The following table contains calculated lattice parameter c, density, band gap and volume per atom for 9 crystals of space group C2 that contain phosphorus. The calculations used HSE06 as implemented in VASP.

```
crystal        c (Å)  density (g/cm³)  band gap (eV)  volume per atom (Å³)
MgBe3Ge4P8      7.48              3.3           1.76                 18.47
Al8Ga2SbAs5P4   5.63              3.6           1.86                 22.33
Zn2Si2AsP3      5.46              3.7           1.95                 19.64
Sc2In2P3F3      6.88              3.8           1.21                 20.52
Al4GaSb2AsP2    5.78              3.8           1.43                 24.19
Al8Ga2Sb5AsP4   5.82              3.9           1.41                 24.78
Zn2Si2As3P      5.55              4.4           1.84                 20.91
Zn2Ge2SbP3      5.66              4.6           1.45                 21.97
Zn2Ge2Sb3P      5.94              5.3           0.81                 26.21
```

In general, the band gap is smaller where the lattice parameter c is larger. MgBe3Ge4P8 and Al8Ga2Sb5AsP4 are one exception. MgBe3Ge4P8 has the larger lattice parameter c of the two, 7.48 Å compared with 5.82 Å, while its band gap, 1.76 eV, is larger than that of Al8Ga2Sb5AsP4, 1.41 eV. The 5 crystals that contain arsenic have a mean lattice parameter c of 5.65 Å, the others a mean of 6.49 Å.